### Data set: lattice parameter c and mean nearest-neighbour distance of crystals of space group P-6m2 that contain bromine

For 6 crystals of space group P-6m2 that contain bromine, we report the lattice parameter c and mean nearest-neighbour distance as obtained from calculations with rVV10, run in VASP 6.6.1. The column with the mean atomic mass is taken from the formula of each crystal rather than from the calculations.

| crystal | c (Å) | mean nearest-neighbour distance (Å) | mean atomic mass (u) |
|---|---|---|---|
| OsBrN | 12.01 | 2.421 | 95 |
| ReBrN | 11.55 | 2.400 | 93 |
| WBrN | 11.24 | 2.401 | 93 |
| RuPBr | 12.09 | 2.574 | 71 |
| TcBrN | 11.41 | 2.379 | 64 |
| MnBrN | 10.43 | 2.131 | 50 |

Looking at the lattice parameter c and the mean nearest-neighbour distance side by side, the two tend to increase together: a larger lattice parameter c mostly comes with a larger mean nearest-neighbour distance. An example that runs the other way is ReBrN, whose lattice parameter c of 11.55 Å is larger than the 11.24 Å of WBrN, while its mean nearest-neighbour distance, 2.400 Å, is smaller than the 2.401 Å found for WBrN. Of all entries, RuPBr has the largest lattice parameter c, at 12.09 Å, while MnBrN has the smallest lattice parameter c, at 10.43 Å.